## Band gap and volume per atom of crystals of space group Cmmm that contain silicon

The band gap and volume per atom of 10 crystals of space group Cmmm that contain silicon are shown below. They were computed with the unnamed plane-wave code at the r2SCAN+rVV10 level.

| crystal | band gap (eV) | volume per atom (Å³) |
|---|---|---|
| ZrSi3O8 | 3.52 | 9.0 |
| Zn2CdCo6Si3 | 0.00 | 11.3 |
| Si3GeO8 | 4.96 | 8.1 |
| SiGeSn2O8 | 2.37 | 10.2 |
| SiSn2PbO8 | 0.93 | 11.2 |
| SiCO4 | 2.79 | 7.4 |
| HfSiSn2O8 | 3.03 | 11.0 |
| SnSiO4 | 3.07 | 9.8 |
| TiSi | 0.00 | 14.3 |
| ZnCd2Co6Si3 | 0.00 | 11.8 |

Crystals with a larger volume per atom mostly have a smaller band gap. ZrSi3O8 goes against this tendency when set beside SiCO4. Its volume per atom is larger (9.0 Å³ against 7.4 Å³). Its band gap is larger (3.52 eV against 2.79 eV). The 7 crystals that contain oxygen have a mean band gap of 2.95 eV. The others have a mean of 0.00 eV. With a volume per atom of 11.2 Å³, SiSn2PbO8 is close to HfSiSn2O8 at 11.0 Å³. Yet the band gap of SiSn2PbO8 is 0.93 eV, against 3.03 eV for HfSiSn2O8.

Calculations of this kind do not show whether all of these crystals can be made. Some of them exist only on paper.